For 12 crystals that contain fluorine, r2SCAN calculations in GPAW 26.7.0 yield the band gaps shown in the table. We relax all structures with PBEsol before these calculations. The formula alone sets the mean atomic mass, so this column is not a calculated result.

\begin{tabular}{lrrr}
\hline
crystal & structure & mean atomic mass (u) & band gap (eV) \\
\hline
Li2HfF6 & P-31m & 34 & 8.39 \\
LiTaF6 & R-3 & 38 & 6.92 \\
K2MgZnF6 & Fm-3m & 28 & 6.48 \\
NaF & P6\_3/mmc & 21 & 6.26 \\
CaHfO2F2 & R3m & 48 & 5.09 \\
SrPbF4 & R-3m & 62 & 4.93 \\
Cs2AlAgF6 & Fm-3m & 51 & 4.13 \\
Cs2GaAgF6 & Fm-3m & 56 & 3.24 \\
Cs2PdF6 & Fm-3m & 54 & 2.79 \\
Cs2InAgF6 & Fm-3m & 60 & 2.57 \\
InHF2 & P4/mmm & 38 & 1.74 \\
TaSF2 & P4/mmm & 63 & 0.00 \\
\hline
\end{tabular}

A larger band gap usually goes with a lower mean atomic mass in this set. One exception is SrPbF4 compared with InHF2. Its band gap is larger (4.93 eV against 1.74 eV), while its mean atomic mass is higher (62 u against 38 u). Down the group, the band gap drops steadily: Cs2AlAgF6 4.13 eV, Cs2GaAgF6 3.24 eV, Cs2InAgF6 2.57 eV.